# Crystals of three elements: minimum direct gaps

For 12 crystals of three elements, the minimum direct gaps were calculated with B3LYP using Quantum ESPRESSO, and the results are collected in the table below. The calculations were performed on crystal structures that had first been relaxed with r2SCAN. Whereas the other quantities were calculated, the mean atomic mass is fixed by the chemical formula.

```
crystal,mean atomic mass (u),minimum direct gap (eV)
Cs3ScCl6 (Fm-3m),65.6,5.99
Rb3ScCl6 (Fm-3m),51.4,5.98
K3ScCl6 (Fm-3m),37.5,5.92
TaNbO5 (Pmc2_1),50.6,4.34
Sc3AlN4 (P-43m),27.2,4.10
BaTiO3 (cubic perovskite),46.6,3.62
TaVO5 (Pmc2_1),44.6,3.37
HfSiC2 (P6_3mc),57.6,2.24
TiWO5 (I4mm),44.5,2.22
K4HgP2 (R-3m),59.8,2.12
TiSiC2 (P6_3mc),25.0,2.11
Rb4HgP2 (R-3m),86.3,1.92
```

The minimum direct gap does not appear to follow the mean atomic mass in any consistent way across this set of crystals. Among the 3 crystals that contain chlorine, the minimum direct gap averages 5.96 eV, whereas the remaining crystals average 2.89 eV.